Collected here are the lattice parameter b, lattice parameter a, density and net spin moment per atom of 6 crystals of space group Imma that contain oxygen. None of the values is taken from experiment, since each was obtained in a PBE calculation with Quantum ESPRESSO.

\begin{tabular}{lrrrr}
\hline
crystal & b (Å) & a (Å) & density (g/cm³) & net moment per atom (μB) \\
\hline
LaCoO3 & 7.69 & 5.4065 & 7.14 & 0.3 \\
VO2 & 5.93 & 3.8487 & 2.87 & 0.3 \\
SrRuO3 & 7.88 & 5.5694 & 6.33 & 0.4 \\
VCrO4 & 6.09 & 5.7738 & 4.08 & 0.5 \\
Li2NbMnO4 & 6.16 & 5.8690 & 4.63 & 0.6 \\
TiMnZnO4 & 6.02 & 6.0012 & 4.84 & 0.7 \\
\hline
\end{tabular}

A general tendency emerges from the data, in that a larger lattice parameter a is usually found in crystals with a larger net spin moment per atom.